### Sulfur-doped crystals: change in volume per atom and maximum atomic spin moment

The table gives calculated change in volume per atom and maximum atomic spin moment for 6 sulfur-doped crystals. The calculations were done in VASP 6.6.1 at the PBE level.

| crystal | crystal structure | defect | change in volume (%) | max. spin moment of an atom (μB) |
|---|---|---|---|---|
| Fe3N | P6_322 | S-doped, cell of 24 atoms | 4.4 | 2.103 |
| LaCl3 | P6_3/m | S-doped, cell of 24 atoms | 0.6 | 0.480 |
| Ca3PbF8 | Pm-3m | S-doped, cell of 24 atoms | 5.3 | 0.332 |
| B3SbAs2 | Cm | S-doped, cell of 36 atoms | 0.2 | 0.301 |
| Sc2H3F3 | R32 | S-doped, cell of 32 atoms | -9.8 | 0.213 |
| Li4PbSe2I2 | P4/mmm | S-doped, cell of 36 atoms | -4.1 | 0.060 |

In general, the change in volume per atom and the maximum atomic spin moment go up together, although not in every case. This does not hold for S-doped Ca3PbF8 and S-doped Fe3N, though: the change in volume per atom of S-doped Ca3PbF8 is larger (5.3 % compared with 4.4 %), yet its maximum atomic spin moment is smaller than that of S-doped Fe3N (0.332 μB compared with 2.103 μB). Of all the crystals in the table, S-doped Ca3PbF8 has the largest change in volume per atom (5.3 %) and S-doped Sc2H3F3 the smallest (-9.8 %).